Below are the calculated minimum direct gap and electron affinity of 20 films that contain aluminium. All values come from PBE+D3(BJ) calculations in CP2K 2026.2. The geometries were taken from an earlier relaxation with PBEsol.

```
crystal             crystal structure    film  minimum direct gap (eV)  electron affinity (eV)
AlBN2(11-20)                     P3m1   7.1 Å                     2.46                   2.510
AlBiO3(11-20)                     R-3   7.6 Å                     2.55                   3.463
AlGaInAs3(11-20)                 P3m1   4.1 Å                     1.89                   3.479
GaAlN2(11-20)                    P3m1   7.9 Å                     2.22                   3.519
Al2In3Sb4As(11-20)                R3m   4.4 Å                     1.44                   3.629
Al2Ga2InSb5(11-20)                R3m   4.4 Å                     1.40                   3.738
Al2O3(001)                       C2/m  21.9 Å                     2.90                   3.867
AlCuSe2(110)                    I-42d   7.9 Å                     1.57                   4.027
AlGaInP3(010)                    Imm2   7.9 Å                     1.60                   4.149
AlGa3In2N6(10-10)                P31m  14.8 Å                     1.27                   4.159
AlGa4AsP4(100)                   Imm2   7.8 Å                     1.67                   4.222
AlInB2Sb4(010)                     Cm   8.1 Å                     0.47                   4.271
Al4SbAsP2(11-20)                  R3m   8.0 Å                     1.20                   4.311
Al2PN(11-20)                      R3m   5.2 Å                     0.80                   4.509
Al2InP3(010)                     Imm2  17.8 Å                     1.65                   4.547
Al2GaInO6(10-10)                P-3m1   5.5 Å                     1.73                   4.686
AlGa2As3(010)                    Imm2   6.0 Å                     0.77                   4.933
AlGa2P3(100)                    I-4m2   5.8 Å                     0.67                   5.106
Al3AsP2(11-20)                   P3m1   5.9 Å                     0.40                   5.122
AlInAg2Se4(100)                   I-4  15.0 Å                     0.53                   5.334
```

Crystals with a larger minimum direct gap mostly have a smaller electron affinity. The tendency fails for Al2GaInO6(10-10) and Al2Ga2InSb5(11-20). Although Al2GaInO6(10-10) has the larger minimum direct gap, 1.73 eV against 1.40 eV, its electron affinity of 4.686 eV is larger than the 3.738 eV of Al2Ga2InSb5(11-20). The largest minimum direct gap belongs to Al2O3(001) (2.90 eV). The smallest belongs to Al3AsP2(11-20) (0.40 eV).